**Results for crystals of the Cu3Au type: elastic constant C12, lattice parameter a and Poisson's ratio**

The following table contains calculated values of the elastic constant C12, lattice parameter a and Poisson's ratio for 13 crystals of the Cu3Au type. The calculations were performed in the chgnet package with CHGNet 0.3.0.

| crystal | C12 (GPa) | a (Å) | Poisson's ratio |
|---|---|---|---|
| LaPb3 | 40.3 | 4.981 | 0.387 |
| LuMg3 | 41.4 | 4.617 | 0.359 |
| Mg3Sc | 44.0 | 4.520 | 0.401 |
| Fe3Si | 59.1 | 3.522 | 0.278 |
| Ag3Hg | 60.5 | 4.241 | 0.427 |
| Ag3Au | 76.8 | 4.160 | 0.403 |
| Cd3Pd | 78.8 | 4.256 | 0.436 |
| LaPd3 | 94.6 | 4.231 | 0.424 |
| Fe3Sn | 94.7 | 3.820 | 0.372 |
| FeNi3 | 104.1 | 3.522 | 0.349 |
| GaNi3 | 164.1 | 3.574 | 0.408 |
| Ni3Sb | 175.2 | 3.725 | 0.409 |
| NbIr3 | 242.3 | 3.935 | 0.423 |

The highest elastic constant C12 in the table belongs to NbIr3 (242.3 GPa). The lowest belongs to LaPb3 (40.3 GPa). A tendency is apparent: where the lattice parameter a is larger, the elastic constant C12 is usually lower. This does not hold for NbIr3 and Fe3Si. The lattice parameter a is 3.935 Å for NbIr3 and 3.522 Å for Fe3Si, whereas the elastic constant C12 is 242.3 GPa for NbIr3 and 59.1 GPa for Fe3Si, so that the elastic constant C12 of NbIr3 is higher. Averaged over the 3 crystals that contain nickel, the elastic constant C12 is 147.8 GPa. For the others, the average is 83.2 GPa. A close match in lattice parameter a does not imply a close match in elastic constant C12. The lattice parameter a of Fe3Si is 3.522 Å and that of GaNi3 is 3.574 Å, while the corresponding elastic constants C12 are 59.1 GPa and 164.1 GPa.